Calculated values only: band gap, effective hole mass and effective electron mass of 6 crystals that contain hydrogen, obtained with FLEUR at the WC level. Geometries come from an earlier relaxation with PBEsol. The mean atomic mass is not a calculated result. It follows directly from the formula.

\begin{tabular}{lrrrrr}
\hline
crystal & structure & band gap (eV) & hole mass (mₑ) & mean atomic mass (u) & electron mass (mₑ) \\
\hline
NaH & rock salt & 3.679 & 1.412 & 12.0 & 0.47 \\
AlH3 & R-3c & 2.420 & 0.997 & 7.5 & 0.32 \\
Cs4H3F & Pm-3m & 2.050 & 0.593 & 69.2 & 0.43 \\
Ba2RuH6 & Fm-3m & 1.779 & 4.740 & 42.4 & 1.14 \\
CsH & CsCl type & 2.568 & 0.407 & 67.0 & 0.38 \\
LiH & rock salt & 2.823 & 0.401 & 4.0 & 0.28 \\
\hline
\end{tabular}

The effective electron mass ranges from 0.28 mₑ for LiH to 1.14 mₑ for Ba2RuH6. A larger effective electron mass tends to come with a larger effective hole mass in this set. Cs4H3F and AlH3 go against this: Cs4H3F has the larger effective electron mass (0.43 mₑ against 0.32 mₑ), yet its effective hole mass is smaller, 0.593 mₑ against 0.997 mₑ.